For this table I ran GPAW with r2SCAN on 12 films with (10-10) faces and took their minimum direct gap, electron affinity, surface energy and ionisation energy from the output.

| crystal | crystal structure | film | minimum direct gap (eV) | electron affinity (eV) | surface energy (J/m²) | ionisation energy (eV) |
|---|---|---|---|---|---|---|
| HgSe(10-10) | P3_121 | 9.8 Å | 1.564 | 4.535 | 0.3 | 6.07 |
| CdSe(10-10) | wurtzite | 14.9 Å | 1.422 | 4.533 | 0.3 | 5.96 |
| ZnO(10-10) | wurtzite | 5.6 Å | 1.665 | 4.266 | 1.0 | 5.93 |
| LiAgCl2(10-10) | R-3m | 7.5 Å | 2.737 | 3.845 | 0.3 | 6.58 |
| GaAs(10-10) | wurtzite | 10.3 Å | 1.405 | 3.792 | 0.6 | 5.17 |
| CdPbSeS(10-10) | P6_3mc | 10.7 Å | 1.830 | 3.713 | 0.2 | 5.53 |
| MgS(10-10) | P6_3mc | 10.4 Å | 0.908 | 3.562 | 1.0 | 4.47 |
| AlGaInAs3(10-10) | P6_3mc | 3.5 Å | 1.909 | 3.444 | 0.5 | 5.35 |
| CdTe(10-10) | wurtzite | 4.0 Å | 2.135 | 3.423 | 0.2 | 5.56 |
| Mg3Se2S(10-10) | P-3m1 | 13.1 Å | 1.266 | 3.373 | 1.1 | 4.63 |
| KAgBr2(10-10) | P-3m1 | 11.0 Å | 2.771 | 2.973 | 0.2 | 5.67 |
| BeS(10-10) | wurtzite | 8.9 Å | 4.724 | 2.621 | 0.6 | 6.67 |

Where the ionisation energy is higher, the minimum direct gap is mostly larger as well. An exception I noticed is HgSe(10-10): its ionisation energy of 6.07 eV is above the 5.56 eV of CdTe(10-10), but its minimum direct gap, 1.564 eV, is smaller than the 2.135 eV I get for CdTe(10-10). Of all the crystals here, BeS(10-10) has the largest minimum direct gap, 4.724 eV, and MgS(10-10) the smallest minimum direct gap, 0.908 eV.